This table reports the effective hole mass and band gap of 6 crystals that contain selenium, calculated with PBEsol using Elk 10.4.9. All crystal structures were relaxed beforehand with PBE. The column of mean atomic masses is derived from the formulas rather than computed.

<table>
<tr><th>crystal</th><th>structure</th><th>mean atomic mass (u)</th><th>hole mass (mₑ)</th><th>band gap (eV)</th></tr>
<tr><td>Y2SeO2</td><td>P-3m1</td><td>57.8</td><td>0.64</td><td>2.04</td></tr>
<tr><td>CaSe</td><td>rock salt</td><td>59.5</td><td>0.39</td><td>1.99</td></tr>
<tr><td>CeSeO</td><td>half-Heusler</td><td>78.4</td><td>1.25</td><td>0.95</td></tr>
<tr><td>MgPbSeS</td><td>R3m</td><td>85.6</td><td>0.28</td><td>0.74</td></tr>
<tr><td>ScSnSe2I</td><td>I-4m2</td><td>89.7</td><td>0.32</td><td>0.66</td></tr>
<tr><td>CdSe</td><td>wurtzite</td><td>95.7</td><td>0.15</td><td>0.41</td></tr>
</table>

In most cases, a larger effective hole mass goes together with a larger band gap. One deviation concerns CeSeO and Y2SeO2, where the effective hole mass is larger for CeSeO (1.25 mₑ, compared with 0.64 mₑ for Y2SeO2) but the band gap of CeSeO (0.95 eV) is smaller than that of Y2SeO2 (2.04 eV). At the upper end of the range of effective hole mass lies CeSeO with 1.25 mₑ, and at the lower end CdSe with 0.15 mₑ.

As is usual for PBEsol, the calculated band gaps tend to be smaller than measured ones.